For 16 point defects in crystals that contain arsenic, we calculated the substitution energy, change in volume per atom and distance to the site's neighbours with r2SCAN, using VASP 6.6.1. The results are collected in the table below.

| crystal | crystal structure | defect | substitution energy (eV) | change in volume (%) | mean distance to neighbours (Å) |
|---|---|---|---|---|---|
| Li2Mg2BiAs | P-4m2 | Cd-doped, cell of 24 atoms | 0.8 | 0.579 | 3.062 |
| YAs | rock salt | P-doped, cell of 32 atoms | -0.1 | -0.451 | 2.878 |
| Al4SbAsP2 | R3m | Te-doped, cell of 32 atoms | 0.2 | -0.523 | 2.681 |
| In6SbAs5 | P3m1 | Ge-doped, cell of 36 atoms | 1.3 | -0.282 | 2.613 |
| Si3As4 | P-43m | Sn-doped, cell of 28 atoms | 1.1 | 1.843 | 2.606 |
| Al5As2P3 | R3m | Sn-doped, cell of 30 atoms | 2.9 | 1.893 | 2.597 |
| Al3As2P | Cm | Cd-doped, cell of 36 atoms | 2.0 | 1.150 | 2.575 |
| Ga6As5P | P3m1 | In-doped, cell of 36 atoms | 0.2 | 1.210 | 2.571 |
| MoSiAs | P4/nmm | Al-doped, cell of 24 atoms | -0.3 | 0.414 | 2.566 |
| Al2In3As5 | Cm | P-doped, cell of 30 atoms | 0.0 | -0.702 | 2.515 |
| GaB2As3 | P3m1 | Cd-doped, cell of 48 atoms | 1.1 | 2.814 | 2.474 |
| ZnGeAs2 | I-42d | Al-doped, cell of 32 atoms | 0.4 | 1.304 | 2.473 |
| BaZn2As2 | I4/mmm | P-doped, cell of 25 atoms | 0.0 | -0.764 | 2.473 |
| CdPd5As | P4/mmm | Si-doped, cell of 28 atoms | -0.5 | -0.773 | 2.443 |
| Cu3AsS4 | P-43m | Ge-doped, cell of 32 atoms | -1.2 | -0.431 | 2.266 |
| NbAsO5 | P4/nmm | Ge-doped, cell of 28 atoms | 0.8 | 0.063 | 1.737 |

The change in volume per atom ranges from -0.773 % for Si-doped CdPd5As to 2.814 % for Cd-doped GaB2As3. The change in volume per atom and the substitution energy largely go together in this set: a larger change in volume per atom usually comes with a higher substitution energy. Compare In-doped Ga6As5P and Ge-doped In6SbAs5. In-doped Ga6As5P has the larger change in volume per atom, 1.210 % against -0.282 %, yet the substitution energy of In-doped Ga6As5P, at 0.2 eV, is lower than the 1.3 eV of Ge-doped In6SbAs5. Al-doped MoSiAs and Te-doped Al4SbAsP2 form a further exception. At 0.414 %, Al-doped MoSiAs has a larger change in volume per atom than Te-doped Al4SbAsP2, which reaches -0.523 %. Its substitution energy, however, is lower than that of Te-doped Al4SbAsP2, with -0.3 eV against 0.2 eV. We treat the defects as neutral and take their energies with respect to exchanging atoms with the pure elements.